Calculations with r2SCAN+rVV10 in the unnamed code supplied the volume per atom, bulk modulus and Young's modulus of the 10 crystals of space group R3m shown in the table.

| crystal | volume per atom (Å³) | bulk modulus (GPa) | Young's modulus (GPa) |
|---|---|---|---|
| Mo2TeSeS2 | 20.34 | 52.6 | 85 |
| ReTeS | 20.99 | 45.9 | 51 |
| AlInBiP | 28.41 | 55.9 | 71 |
| AlInBiAs | 29.86 | 52.2 | 66 |
| GePbSe2 | 27.59 | 28.1 | 40 |
| AlGaSbAs | 25.57 | 65.3 | 98 |
| ZrTiSnPbO6 | 13.39 | 136.8 | 128 |
| Sb2Te2S | 29.55 | 35.6 | 34 |
| ZrTiSn2O6 | 13.43 | 126.6 | 121 |
| Bi5Sb3 | 33.89 | 37.5 | 51 |

On the whole, the volume per atom falls as the Young's modulus rises, though the trend admits exceptions. One departure from the trend concerns AlInBiAs and GePbSe2. The Young's modulus is 66 GPa for AlInBiAs and 40 GPa for GePbSe2, while the volume per atom is 29.86 Å³ and 27.59 Å³ respectively, so the volume per atom of AlInBiAs is larger. Of all entries, the largest volume per atom belongs to Bi5Sb3 (33.89 Å³) and the smallest volume per atom to ZrTiSnPbO6 (13.39 Å³).